# Mean nearest-neighbour distance and density across a set of crystals with the half-Heusler structure that contain silicon

The following table summarises calculated mean nearest-neighbour distance and density for 15 crystals with the half-Heusler structure that contain silicon, obtained with r2SCAN in VASP 6.6.1. The mean atomic mass given in the table is not a calculated result but follows directly from the chemical formula.

```
crystal,mean nearest-neighbour distance (Å),density (g/cm³),mean atomic mass (u)
CaMgSi,2.917,2.0,30.82
TiCoSi,2.399,5.3,44.96
TiPdSi,2.532,6.1,60.79
NiSiGe,2.399,6.2,53.14
VRuSi,2.464,6.5,60.03
PdSiAs,2.584,6.5,69.81
ZrPdSi,2.631,6.7,75.24
CoMoSi,2.389,7.2,60.99
NiRuSi,2.369,7.6,62.62
LiPtSi,2.463,8.3,76.70
GaAuSi,2.607,9.0,98.26
VPtSi,2.509,9.4,91.37
HfRuSi,2.599,9.5,102.55
HfPdSi,2.611,9.5,104.33
TaNiSi,2.438,10.0,89.24
```

At 10.0 g/cm³, the density of TaNiSi is highest among these crystals, and at 2.0 g/cm³, that of CaMgSi is lowest. Sorting the crystals by density reveals a general tendency for the mean atomic mass to be higher where the density is higher. Comparing CoMoSi with PdSiAs shows a departure from the tendency: CoMoSi has the higher density (7.2 g/cm³ versus 6.5 g/cm³) but the lower mean atomic mass (60.99 u versus 69.81 u). Density is the mean atomic mass divided by the volume per atom. For PdSiAs the mean atomic mass is higher than for CoMoSi, but the volume per atom is larger still in proportion, 17.701 Å³ against 13.991 Å³. This is why PdSiAs is the less dense crystal.